Computed volume per atom and density for crystals that contain silicon

Using MACE-MPA-0 in MACE 0.3.16, we calculated the volume per atom and density of 8 crystals that contain silicon, and the results are collected in the table below. The mean atomic mass is given by the formula of each crystal, not by the calculations.

\begin{tabular}{lrrr}
\hline
crystal & mean atomic mass (u) & volume per atom (Å³) & density (g/cm³) \\
\hline
SiC (Cm) & 20.0 & 10.820 & 3.1 \\
Zr2TiSiO8 (Cmmm) & 32.2 & 11.243 & 4.8 \\
Ni2SiO4 (spinel) & 29.9 & 9.632 & 5.2 \\
ZrNbSi2 (Pmmm) & 60.1 & 16.885 & 5.9 \\
Cd2SiSnN4 (Pc) & 53.5 & 14.109 & 6.3 \\
HfSi2GeO8 (Imm2) & 36.3 & 9.566 & 6.3 \\
GdCo2Si2 (I4/mmm) & 66.3 & 14.975 & 7.3 \\
PdPt3Si4 (Pm) & 100.5 & 15.083 & 11.1 \\
\hline
\end{tabular}

The density spans the range from 3.1 g/cm³ for SiC to 11.1 g/cm³ for PdPt3Si4. The density and the mean atomic mass move together for most of these crystals, a higher density generally coming with a higher mean atomic mass. One pair that breaks the pattern is HfSi2GeO8 and ZrNbSi2. Although HfSi2GeO8 has a higher density (6.3 g/cm³, compared with 5.9 g/cm³ for ZrNbSi2), its mean atomic mass is lower (36.3 u, compared with 60.1 u). Because density is the mean atomic mass divided by the volume per atom, a looser packing can cancel out heavier atoms. That is what happens with ZrNbSi2: its volume per atom is 16.885 Å³, against 9.566 Å³ for HfSi2GeO8, so it is the less dense crystal.